# Calculated band gap and mean nearest-neighbour distance of crystals that contain gallium

We report the band gap and mean nearest-neighbour distance of 9 crystals that contain gallium. The values were obtained from r2SCAN calculations in VASP.

| crystal | structure | band gap (eV) | mean nearest-neighbour distance (Å) |
|---|---|---|---|
| ScGa3O6 | R3 | 4.1 | 1.95 |
| Ga2CdS4 | spinel | 1.9 | 2.48 |
| Na3Sc3Ga2N6 | P-6 | 0.2 | 2.02 |
| Ga3InSb4 | P-4m2 | 0.2 | 2.69 |
| BaMg14Ga | Amm2 | 0.0 | 3.06 |
| Ga2TeSe | P4/mmm | 0.0 | 3.02 |
| Ga4AsPN2 | I-42m | 0.0 | 2.12 |
| Li2Mn3GaO8 | R-3m | 0.0 | 1.92 |
| AlGaPN | R3m | 0.0 | 2.03 |

Of all crystals listed, BaMg14Ga has the largest mean nearest-neighbour distance (3.06 Å), while Li2Mn3GaO8 has the smallest mean nearest-neighbour distance (1.92 Å). We find no clear link between the mean nearest-neighbour distance and the band gap in this set. Despite a similar mean nearest-neighbour distance, 1.95 Å for ScGa3O6 and 1.92 Å for Li2Mn3GaO8, the two crystals differ clearly in band gap: 4.1 eV against 0.0 eV.

Calculations of this kind do not show whether all of these crystals can be made. Some of them exist only on paper.